### Ionisation energy, mean nearest-neighbour distance and surface energy of films with (010) faces from calculation

For this numerical experiment the ionisation energy, mean nearest-neighbour distance and surface energy of 11 films with (010) faces were calculated with PBEsol, using VASP 6.6.1, and the results are collected in the following table.

\begin{tabular}{lrrrrr}
\hline
crystal & crystal structure & film & ionisation energy (eV) & mean nearest-neighbour distance (Å) & surface energy (J/m²) \\
\hline
CsRbCu2O4(010) & Amm2 & 5.1 Å & 2.96 & 2.0472 & 0.15 \\
Pb3TeSe2(010) & P2\_1/m & 4.4 Å & 4.79 & 2.8519 & 0.27 \\
GaInTeS2(010) & Imm2 & 7.5 Å & 5.17 & 2.4301 & 0.33 \\
Ga4Sb2AsP(010) & Cm & 8.3 Å & 4.82 & 2.4415 & 0.59 \\
Al2In2AsN3(010) & Cm & 3.5 Å & 5.39 & 1.9385 & 0.62 \\
Al2InAs2P(010) & Cm & 4.1 Å & 5.58 & 2.3804 & 0.63 \\
Ga5SbAs2P2(010) & Cm & 6.0 Å & 5.04 & 2.3946 & 0.73 \\
Ga2In3AsP4(010) & Imm2 & 6.1 Å & 4.94 & 2.4540 & 0.76 \\
SiGeO4(010) & Cmmm & 6.1 Å & 8.01 & 1.7785 & 0.92 \\
TiO2(010) & Pbcn & 8.2 Å & 7.19 & 1.8379 & 1.00 \\
AlB3P2N2(010) & Cm & 4.6 Å & 5.34 & 1.6527 & 1.01 \\
\hline
\end{tabular}

A general tendency emerges from the data, in that a higher surface energy is usually found in crystals with a higher ionisation energy. Not all crystals follow the trend, as Al2In2AsN3(010) and Ga2In3AsP4(010) show. The ionisation energy is higher for Al2In2AsN3(010) (5.39 eV versus 4.94 eV), but the surface energy of Al2In2AsN3(010), 0.62 J/m², is lower than that of Ga2In3AsP4(010), 0.76 J/m². With ionisation energy values of 5.39 eV and 5.34 eV, Al2In2AsN3(010) and AlB3P2N2(010) are nearly equal in this respect, while their surface energy values, 0.62 J/m² and 1.01 J/m², are clearly apart.